Computed surface energy and work function for films that contain titanium

For 16 films that contain titanium, the table lists surface energy and work function. These are calculated values, obtained with PBEsol in GPAW.

| crystal | crystal structure | film | surface energy (J/m²) | work function (eV) |
|---|---|---|---|---|
| TiWC(11-20) | P3m1 | 7.5 Å | 3.611 | 3.709 |
| Hf2TiMoC4(010) | C2/m | 7.9 Å | 3.403 | 3.626 |
| TiN(11-20) | WC type | 10.1 Å | 2.574 | 3.821 |
| TiTaRu2(110) | P4/mmm | 4.3 Å | 2.470 | 4.397 |
| TiTa(010) | Cmmm | 11.5 Å | 2.291 | 4.658 |
| HfTiSi4(110) | F222 | 4.2 Å | 2.118 | 3.652 |
| HfTiSi3Ge(100) | C2 | 6.5 Å | 1.896 | 4.192 |
| TiAlCoNi(110) | P4mm | 6.2 Å | 1.827 | 4.481 |
| Ti3Sn(001) | Cmcm | 9.4 Å | 1.759 | 4.351 |
| Ti2Sn(11-20) | P6_3/mmc | 7.0 Å | 1.602 | 4.340 |
| TiMoSi2Ge2(100) | C2 | 4.2 Å | 1.535 | 4.631 |
| TiNbSi2(010) | Immm | 6.7 Å | 1.531 | 3.889 |
| TiVSi2(010) | Cmmm | 8.4 Å | 1.506 | 3.968 |
| TiAu2(110) | I4/mmm | 7.2 Å | 1.417 | 4.771 |
| TiSi(010) | Cmmm | 16.4 Å | 1.382 | 3.655 |
| TiSe(001) | Pnma | 12.3 Å | 1.282 | 4.038 |

- The work function ranges from 3.626 eV for Hf2TiMoC4(010) up to 4.771 eV for TiAu2(110).
- Comparing surface energy with work function across these crystals, I find no recognisable pattern.
- The mean work function is 3.823 eV for the 3 crystals that contain hafnium and 4.208 eV for all the others.